### Calculated mean nearest-neighbour distance and surface energy of films with (0001) faces

Collected here are the mean nearest-neighbour distance and surface energy of 9 films with (0001) faces, as obtained from PET-OMat-S+D3(BJ) calculations in UPET.

| crystal | crystal structure | film | mean nearest-neighbour distance (Å) | surface energy (J/m²) |
|---|---|---|---|---|
| Ge3N4(0001) | P6_3/m | 6.2 Å | 1.792 | 2.2 |
| B6As(0001) | R-3m | 7.9 Å | 1.745 | 3.3 |
| Lu2O3(0001) | P-3m1 | 11.5 Å | 2.211 | 1.1 |
| Al2O3(0001) | R-3c | 13.0 Å | 1.819 | 2.0 |
| Si3N4(0001) | P6_3/m | 5.8 Å | 1.665 | 3.0 |
| Rh2O3(0001) | R-3c | 9.3 Å | 1.978 | 1.7 |
| CaMg2Bi2(0001) | P-3m1 | 22.8 Å | 2.957 | 0.7 |
| Sc2O3(0001) | P-3m1 | 22.2 Å | 2.108 | 0.8 |
| Gd2O3(0001) | P-3m1 | 17.5 Å | 2.314 | 1.1 |

At one end of the range lies CaMg2Bi2(0001), with a mean nearest-neighbour distance of 2.957 Å. At the other lies Si3N4(0001), with 1.665 Å. Where the mean nearest-neighbour distance is larger, the surface energy is mostly lower. For Gd2O3(0001) and Sc2O3(0001) the tendency does not hold. With 2.314 Å, the mean nearest-neighbour distance of Gd2O3(0001) is larger than the 2.108 Å of Sc2O3(0001), yet its surface energy, 1.1 J/m², is higher than 0.8 J/m².